Calculated mean nearest-neighbour distance and minimum direct gap of films that contain carbon

We compute the mean nearest-neighbour distance and minimum direct gap of 9 films that contain carbon with PBEsol, using VASP, and collect the results in the table below.

```
crystal         crystal structure                    film  mean nearest-neighbour distance (Å)  minimum direct gap (eV)
Si2GeSnC2(010)                 Cm                   6.9 Å                                 1.97                     0.45
Se2C5O8(0001)                   –  8 Å, Se at the surface                                 1.43                     1.81
CaMgC2N4(010)                C2/m                   5.2 Å                                 1.47                     2.87
CaC2(010)                    C2/c                   6.1 Å                                 1.66                     1.66
CdSiCS(11-20)                P3m1                   8.3 Å                                 2.03                     0.89
Rb4PdPtC4(010)               C2/m                   8.0 Å                                 2.08                     0.77
K2PtC2(11-20)                   –  10 Å, K at the surface                                 2.02                     0.59
Si2GeC(11-20)                 R3m                   3.5 Å                                 1.94                     1.04
HfSiC2(11-20)                P3m1                   5.0 Å                                 1.94                     0.61
```

A larger minimum direct gap mostly goes with a smaller mean nearest-neighbour distance in this set. Rb4PdPtC4(010) and Si2GeSnC2(010) illustrate a departure: the minimum direct gap is 0.77 eV for Rb4PdPtC4(010) and 0.45 eV for Si2GeSnC2(010), but the mean nearest-neighbour distance of Rb4PdPtC4(010) (2.08 Å) is larger than that of Si2GeSnC2(010) (1.97 Å). The mean nearest-neighbour distance ranges from 1.43 Å for Se2C5O8(0001) to 2.08 Å for Rb4PdPtC4(010).